# Calculated ionisation energy, band gap and electron affinity of films with (001) faces

For 10 films with (001) faces, the table gives the ionisation energy, band gap and electron affinity as calculated with PBE. The calculations were run in Quantum ESPRESSO.

| crystal | crystal structure | film | ionisation energy (eV) | band gap (eV) | electron affinity (eV) |
|---|---|---|---|---|---|
| Ga2Ge2O7(001) | C2/c | 13.9 Å | 7.34 | 2.719 | 4.62 |
| Rb5H4Cl(001) | I4/mmm | 12.4 Å | 3.62 | 2.776 | 0.84 |
| Si(001) | C2/m | 4.7 Å, H-capped | 5.26 | 1.841 | 3.42 |
| SnTe(001) | rock salt | 12.8 Å | 4.09 | 0.479 | 3.61 |
| TiGe2O6(001) | C2 | 11.7 Å | 8.22 | 4.038 | 4.18 |
| CaSe(001) | rock salt | 11.9 Å | 4.82 | 2.228 | 2.60 |
| PbF2(001) | Pnma | 11.5 Å | 6.52 | 4.374 | 2.15 |
| GeO2(001) | Pbcn | 4.8 Å | 7.70 | 2.868 | 4.84 |
| HfGeO4(001) | I4_1/a | 5.3 Å | 7.38 | 3.191 | 4.19 |
| KMnS2(001) | C2/c | 4.9 Å | 3.86 | 0.953 | 2.91 |

The ionisation energy mostly follows the electron affinity, so that a larger electron affinity tends to come with a higher ionisation energy. PbF2(001) and SnTe(001) are one counterexample. The electron affinity of SnTe(001) (3.61 eV) is larger than that of PbF2(001) (2.15 eV), but the ionisation energy of SnTe(001) (4.09 eV) is lower than that of PbF2(001) (6.52 eV). Another case that does not follow the tendency is Ga2Ge2O7(001) compared with TiGe2O6(001). With 4.62 eV, Ga2Ge2O7(001) has the larger electron affinity of the two, against 4.18 eV for TiGe2O6(001), but its ionisation energy of 7.34 eV is lower than the 8.22 eV found for TiGe2O6(001).